Calculated with PBEsol in FLEUR MaX-R8.1, the net spin moments per atom of 7 crystals of four elements are collected in the table below. No calculation enters the mean atomic mass, which the formula alone fixes.

<table>
<tr><th>crystal</th><th>structure</th><th>mean atomic mass (u)</th><th>net moment per atom (μB)</th></tr>
<tr><td>Mn4AlGaB4</td><td>Cmmm</td><td>36.0</td><td>0.1</td></tr>
<tr><td>Ba2TiVS6</td><td>P-3m1</td><td>56.6</td><td>0.0</td></tr>
<tr><td>TiMnCo4Pb2</td><td>P4/nmm</td><td>94.1</td><td>0.9</td></tr>
<tr><td>Ni3Pt2RuSi6</td><td>P4mm</td><td>69.7</td><td>0.0</td></tr>
<tr><td>KMnAuS2</td><td>I-4m2</td><td>71.0</td><td>1.0</td></tr>
<tr><td>SrEuAg2As2</td><td>P-3m1</td><td>100.9</td><td>1.2</td></tr>
<tr><td>Mn2Fe2Ni7Pt5</td><td>P2</td><td>100.5</td><td>1.2</td></tr>
</table>

Crystals with a larger net spin moment per atom mostly have a higher mean atomic mass as well. Compare Mn4AlGaB4 with Ni3Pt2RuSi6: the net spin moment per atom is 0.1 μB against 0.0 μB, while the mean atomic mass is 36.0 u against 69.7 u, so Mn4AlGaB4 has the lower mean atomic mass despite the larger net spin moment per atom.